# Crystals of space group I-4 that contain phosphorus: band gap and mean nearest-neighbour distance

This brief covers 14 crystals of space group I-4 that contain phosphorus. For each, it gives band gap and mean nearest-neighbour distance. The values come from PBEsol calculations run in the unnamed code.

```
crystal     band gap (eV)  mean nearest-neighbour distance (Å)
In5As4P               0.0                                2.594
SiSnPb2P4             0.2                                2.443
CdGe2SnP4             0.0                                2.418
Ga4SbAsP2             0.7                                2.406
Zn2GePbP4             0.4                                2.378
Al4GaP5               1.5                                2.365
ZnCdGe2P4             1.0                                2.359
CaMgSi2P4             1.0                                2.348
Zn2SiGeP4             1.0                                2.288
ZnBeGeSnP4            1.0                                2.253
Be2SiSnP4             0.8                                2.214
Ag2AsPN4              1.2                                1.842
Zn2GaPN4              2.4                                1.787
ScPO4                 5.3                                1.606
```

Sorting by band gap roughly reverses the order by mean nearest-neighbour distance. The crystals with a larger band gap mostly show a smaller mean nearest-neighbour distance. Al4GaP5 goes against this trend. Its band gap is larger than that of Be2SiSnP4, 1.5 eV against 0.8 eV. Yet its mean nearest-neighbour distance is larger, 2.365 Å against 2.214 Å.